Below are 7 films that contain lithium. We calculated their band gap and ionisation energy with PBEsol, using Quantum ESPRESSO. Before these calculations, the structures were relaxed with a different method, PBE.

| crystal | crystal structure | film | band gap (eV) | ionisation energy (eV) |
|---|---|---|---|---|
| LiNO2(100) | Imm2 | 9.9 Å | 2.551 | 6.4 |
| LiAgF2(110) | I-42d | 9.2 Å | 1.777 | 6.3 |
| LiSbSe2(010) | Cm | 11.4 Å | 0.617 | 5.0 |
| Li2S(111) | antifluorite | 6.6 Å | 3.550 | 4.8 |
| Li2ZnCdP2(11-20) | R3m | 6.3 Å | 0.857 | 4.4 |
| Li2O(111) | antifluorite | 10.7 Å | 2.986 | 4.0 |
| Li3LaSeC(11-20) | P3m1 | 10.1 Å | 0.990 | 3.0 |

We find no clear link between band gap and ionisation energy in this data.